We calculated the band gaps of 10 crystals of space group R-3 that contain oxygen with LDA. The runs were done in GPAW. The table below collects the results. Before computing these properties, we relaxed each structure with PBE. Unlike the other columns, the mean atomic mass comes from the formula.

| crystal | mean atomic mass (u) | band gap (eV) |
|---|---|---|
| AgSbO3 | 55.53 | 0.00 |
| Li2TaSbO6 | 41.26 | 2.61 |
| LiNbO3 | 29.57 | 3.88 |
| Ir3RuO8 | 67.14 | 0.00 |
| ZnIn2GeO6 | 46.36 | 1.06 |
| TlSbO3 | 74.83 | 2.39 |
| Li2IrOsO6 | 49.23 | 0.00 |
| Li2PtOsO6 | 49.52 | 0.00 |
| CdTiO3 | 41.65 | 2.81 |
| TiZnO3 | 32.25 | 2.99 |

We observe an inverse trend between the mean atomic mass and the band gap. Exceptions may occur. TlSbO3 and Li2IrOsO6 form an exception. TlSbO3 leads in mean atomic mass, with 74.83 u against 49.23 u. Its band gap is larger nonetheless, with 2.39 eV against 0.00 eV.